Calculated bulk modulus, Young's modulus and Debye temperature of crystals that contain arsenic

Listed below are 11 crystals that contain arsenic and their bulk modulus, Young's modulus and Debye temperature, each computed in UPET with PET-MAD-S 1.6.

```
crystal,structure,bulk modulus (GPa),Young's modulus (GPa),elastic Debye temperature (K)
Cd2Ge2As3P,C2,63.65,78,272
Zn3Al3SbAs2Se3,Cm,58.17,82,308
Al3SbAsP,Imm2,64.21,93,369
Al2In4As5P,P3m1,62.43,79,280
Ga3AsN2,Imm2,128.13,179,468
Ga4In4Sb7As,Pm,45.98,62,221
Nb2AsP,P-6m2,162.99,269,501
TaWMoAs3,Amm2,178.96,272,400
ZnSnSbAs,I2_12_12_1,51.11,70,241
In4Sb3As,P-4m2,46.33,58,206
Al6In2As5N3,Pm,92.79,125,412
```

In general, the bulk modulus is higher where the Young's modulus is higher. A counterexample is Zn3Al3SbAs2Se3, whose Young's modulus (82 GPa) is higher than that of Cd2Ge2As3P (78 GPa) but whose bulk modulus (58.17 GPa) is lower than the value for Cd2Ge2As3P (63.65 GPa). The Young's moduli range from 58 GPa for In4Sb3As to 272 GPa for TaWMoAs3. For the subset of 5 crystals that contain antimony, the average Young's modulus amounts to 73 GPa, whereas the other crystals average 167 GPa.